# Films that contain niobium: work function and density of states near the Fermi level

The table that follows gathers 13 films that contain niobium together with their work function and density of states near the Fermi level. The values are not measured but calculated, with PBE as implemented in SIESTA. The atomic positions and cell shapes are those obtained by an earlier relaxation with PBEsol.

| crystal | crystal structure | film | work function (eV) | DOS within 0.2 eV of the Fermi level (states/eV per atom) |
|---|---|---|---|---|
| NbCu(10-10) | NiAs type | 6.9 Å | 4.501 | 0.55 |
| NbW4(010) | Fmmm | 9.0 Å | 4.312 | 0.70 |
| Ta2NbC3(100) | C2/m | 13.3 Å | 3.356 | 0.26 |
| ZrNbCN(11-20) | P3m1 | 4.7 Å | 3.012 | 0.75 |
| Nb2W3Si10(110) | – | 11 Å, Nb at the surface | 3.486 | 0.41 |
| YNbPd(110) | I4mm | 11.4 Å | 2.970 | 1.04 |
| Nb2Al(11-20) | P6_3/mmc | 7.0 Å | 4.258 | 0.92 |
| Ta3Nb3Ge2C4(10-10) | – | 8 Å, Ge at the surface | 4.916 | 0.74 |
| TaNbC(11-20) | P3m1 | 6.2 Å | 2.953 | 0.89 |
| TiNbCN(11-20) | R3m | 7.7 Å | 3.327 | 0.43 |
| NbSiAs(100) | P4/nmm | 5.2 Å | 4.359 | 0.78 |
| Nb2Al3W3(100) | – | 8 Å, W at the surface | 4.484 | 0.74 |
| Nb3B2(100) | P4/mbm | 12.3 Å | 3.451 | 0.50 |

The density of states near the Fermi level ranges from 0.26 states/eV per atom for Ta2NbC3(100) to 1.04 states/eV per atom for YNbPd(110). The work function gives little indication of the density of states near the Fermi level here. The two do not appear to be related in any clear way.